### Table of density and mean nearest-neighbour distance for crystals that contain nickel

18 crystals that contain nickel listed. Their density and mean nearest-neighbour distance were calculated with PBEsol, run in VASP 6.6.1. The mean atomic mass column comes from the formula, not from the calculations.

```
crystal,structure,density (g/cm³),mean atomic mass (u),mean nearest-neighbour distance (Å)
NiBi2,P31m,11.3,159,2.6401
NiPtTe2,R3m,10.2,127,2.5326
In2Ni3Bi2,C2/m,10.3,118,2.6089
NiPdPtRu,Pmmm,14.3,115,2.6602
ZnInNiBi,P3m1,9.4,112,2.5620
ErY3Ni4Sb4,P-43m,7.8,96,2.7146
CoNi2Pt3Si3,P3m1,11.2,94,2.3062
TmNiP,half-Heusler,8.6,86,2.5343
TiNi3PtSi,P3m1,10.0,75,2.3933
NiRu3Si3Ge,Pm,8.1,65,2.3843
Co4Ni2PtIrSi8,Cm,8.1,60,2.2805
Co2Ni2PtSi10,R3m,5.9,47,2.3008
Al4Ni2Rh,R-3m,5.8,47,2.4360
Fe3NiP4,Pm,6.5,44,2.1979
Ni2RuSi6,Immm,5.3,43,2.3434
CoNi3O4,P2/m,7.1,37,2.0602
CrNi2B3,Amm2,7.0,34,1.9542
SrNi2O6,P-31m,4.6,33,1.9011
```

Mean atomic mass and mean nearest-neighbour distance tend to rise together here. There are exceptions. NiPtTe2 is an exception with respect to ErY3Ni4Sb4. Its mean atomic mass is higher (127 u against 96 u), but its mean nearest-neighbour distance is smaller (2.5326 Å against 2.7146 Å). Some of these crystals exist only on paper. Whether all of them can be made is not shown by these calculations.